The table below lists the density of states near the Fermi level and Fermi velocity of 15 crystals that contain molybdenum, calculated with PBE in SIESTA. The geometries entering these calculations come from a prior relaxation with PBEsol.

| crystal | structure | DOS within 0.2 eV of the Fermi level (states/eV per atom) | mean Fermi velocity (×10⁵ m/s) |
|---|---|---|---|
| NbMo | Cmmm | 0.607 | 7.885 |
| NiPtMo | Imm2 | 0.673 | 4.225 |
| NbWMo | Fmm2 | 0.481 | 8.103 |
| Mo2AsP | P-6m2 | 0.428 | 5.742 |
| TaMoN2 | P3m1 | 0.614 | 3.025 |
| TaMo2 | I4/mmm | 0.421 | 7.951 |
| TaAlWMo | F-43m | 1.043 | 3.632 |
| TiMoC | R3m | 0.718 | 2.641 |
| TiMoN2 | R-3m | 0.539 | 5.393 |
| TaCo2Mo | Pmmm | 0.901 | 4.113 |
| TiMoN | R3m | 0.541 | 3.787 |
| TaMoCN | R3m | 0.349 | 5.754 |
| NbMoN2 | P-3m1 | 0.380 | 6.195 |
| WMoN2 | P-3m1 | 0.434 | 7.422 |
| NiMo3 | Cu3Au type | 0.807 | 5.250 |

In most cases, a crystal with a higher density of states near the Fermi level has a lower Fermi velocity, though this should be read as a tendency rather than a strict rule. NbWMo is one case that doesn't fit. Its density of states near the Fermi level of 0.481 states/eV per atom is higher than the 0.349 states/eV per atom of TaMoCN. Its Fermi velocity of 8.103 ×10⁵ m/s is higher than the 5.754 ×10⁵ m/s of TaMoCN. The crystals Mo2AsP and TaMo2 have nearly the same density of states near the Fermi level, 0.428 states/eV per atom and 0.421 states/eV per atom, yet their Fermi velocity differs clearly, at 5.742 ×10⁵ m/s for Mo2AsP and 7.951 ×10⁵ m/s for TaMo2.